The following table gathers 14 films that contain thallium. For each of them, the surface energy, mean nearest-neighbour distance and band gap were obtained by calculation with PBEsol in GPAW 26.7.0.

| crystal | crystal structure | film | surface energy (J/m²) | mean nearest-neighbour distance (Å) | band gap (eV) |
|---|---|---|---|---|---|
| InTlSe2(101) | I4/mcm | 5.2 Å | 0.24 | 2.7510 | 1.4 |
| TlSbPBr(11-20) | R3m | 4.0 Å | 0.29 | 2.6885 | 1.1 |
| LiTlGe(10-10) | P6_3mc | 15.6 Å | 0.51 | 2.7417 | 0.0 |
| TlAgSe2(11-20) | R3m | 4.3 Å | 0.21 | 2.5569 | 1.0 |
| KTlCl2(10-10) | P-3m1 | 3.7 Å | 0.17 | 2.9798 | 3.3 |
| TlS(100) | I4/mcm | 11.5 Å | 0.19 | 2.7239 | 0.9 |
| TlSn2SbO6(010) | Amm2 | 8.6 Å | 0.65 | 2.0441 | 1.6 |
| BaTl2(10-10) | P6_3/mmc | 4.5 Å | 0.71 | 3.1768 | 0.0 |
| Tl2SnPbTe4(100) | C2/m | 14.8 Å | 0.30 | 3.0245 | 0.0 |
| Tl2NiSnTe4(100) | I-42m | 12.5 Å | 0.25 | 2.7353 | 0.0 |
| GaTlTe2(101) | I4/mcm | 5.3 Å | 0.19 | 2.7867 | 0.7 |
| Ga2InTl3C3(10-10) | P-62m | 21.4 Å | 1.05 | 2.3609 | 0.0 |
| YTlBr4(010) | Cmmm | 15.7 Å | 0.03 | 2.8334 | 2.8 |
| GaInTl2Se4(110) | P2/m | 6.8 Å | 0.21 | 2.6312 | 1.2 |

Between the mean nearest-neighbour distance and the surface energy no clear relation can be seen in this table. Of all the crystals in the table, BaTl2(10-10) has the largest mean nearest-neighbour distance, 3.1768 Å, and TlSn2SbO6(010) the smallest, 2.0441 Å.